# Maximum atomic spin moment and density of states near the Fermi level of crystals of space group P-6m2

For 17 crystals of space group P-6m2, the table gives the maximum atomic spin moment and density of states near the Fermi level as calculated with LDA in FLEUR. The crystal structures were relaxed beforehand with PBE, a different method from the one used for these values. Mean atomic masses come straight from the formula, not from the calculations.

```
crystal     max. spin moment of an atom (μB)  DOS within 0.2 eV of the Fermi level (states/eV per atom)  mean atomic mass (u)
Eu3BiP                                  6.79                                                      1.142                139.17
Co2PdPtGe2                              0.94                                                      0.971                 94.10
Co2PdIrGe2                              0.85                                                      1.050                 93.63
FeNi2Pt                                 2.57                                                      1.066                 92.08
Fe3Mo3Sn2                               2.19                                                      0.659                 86.60
Co2PdRuGe2                              0.00                                                      0.997                 78.44
TiPbN2                                  0.43                                                      0.889                 70.77
CoNi2Pd                                 1.79                                                      1.327                 70.68
Mn6InSn                                 1.40                                                      1.674                 70.39
Cr3Fe3Sn2                               2.00                                                      0.929                 70.12
Fe2CoPd                                 2.63                                                      1.258                 69.26
Mn6GaSn                                 1.30                                                      1.591                 64.76
MnFe2Co                                 0.00                                                      1.578                 56.39
MgCo4Ge                                 1.22                                                      1.685                 55.44
BaTiN2                                  0.45                                                      0.784                 53.30
RuBC                                    0.00                                                      0.992                 41.30
FeBC                                    2.55                                                      0.413                 26.22
```

Sorting by maximum atomic spin moment does not bring the mean atomic mass into any recognisable order for this set. With almost equal maximum atomic spin moment, 2.57 μB for FeNi2Pt and 2.55 μB for FeBC, the two crystals still differ clearly in mean atomic mass, 92.08 u against 26.22 u.